The table lists volume per atom, Fermi velocity and density for 13 crystals that contain germanium. All values were calculated at the PBE level with VASP.

| crystal | structure | volume per atom (Å³) | mean Fermi velocity (×10⁵ m/s) | density (g/cm³) |
|---|---|---|---|---|
| ZrGeN2 | P-6m2 | 12.939 | 2.5 | 6.16 |
| HfRu2Ge | P4/mmm | 15.508 | 2.8 | 12.13 |
| ZrMoGe2 | R-3m | 18.662 | 3.0 | 7.40 |
| V2GeSn | P3m1 | 19.555 | 3.0 | 6.22 |
| CoPdSiGe | Pmm2 | 13.704 | 3.5 | 8.06 |
| GeSn2Pb | P3m1 | 34.864 | 4.0 | 6.16 |
| MnNi2Ge | Heusler | 12.257 | 4.1 | 8.30 |
| WGe2 | I4/mmm | 15.457 | 4.6 | 11.78 |
| TaGeSnC | Pmm2 | 20.037 | 4.6 | 7.96 |
| GeSiC2 | P4/mmm | 9.509 | 5.4 | 5.45 |
| ZnGeTe2 | P4/mmm | 25.503 | 5.7 | 6.40 |
| ZrWGe2 | Immm | 17.612 | 5.8 | 9.91 |
| SiGe2 | fluorite | 20.032 | 11.1 | 4.79 |

The largest value of Fermi velocity belongs to SiGe2 (11.1 ×10⁵ m/s), the smallest to ZrGeN2 (2.5 ×10⁵ m/s). No clear dependence of volume per atom on Fermi velocity is apparent in these data. Mean Fermi velocity: 6.7 ×10⁵ m/s for the 3 crystals that contain silicon, 4.0 ×10⁵ m/s for the rest.